## Computed values of longitudinal speed of sound and transverse speed of sound for crystals that contain indium

The table lists the longitudinal speed of sound and transverse speed of sound of 6 crystals that contain indium, calculated with MACE-MPA-0 in MACE 0.3.16.

```
crystal     structure  longitudinal speed of sound (km/s)  transverse speed of sound (km/s)
Sc4GaIn3N8         Pm                                7.04                             4.009
GaInN2           R-3m                                6.27                             3.425
Ba4NbInO8        C2/m                                5.12                             2.790
HfInCuO4         Imma                                5.09                             2.707
In2SbP           R-3m                                3.63                             1.856
In3Te4          Fd-3m                                2.99                             1.272
```

Sorted by transverse speed of sound, the crystals fall in exactly the same order as sorted by longitudinal speed of sound. Sc4GaIn3N8 has the highest transverse speed of sound in the table, 4.009 km/s. The lowest value, 1.272 km/s, belongs to In3Te4.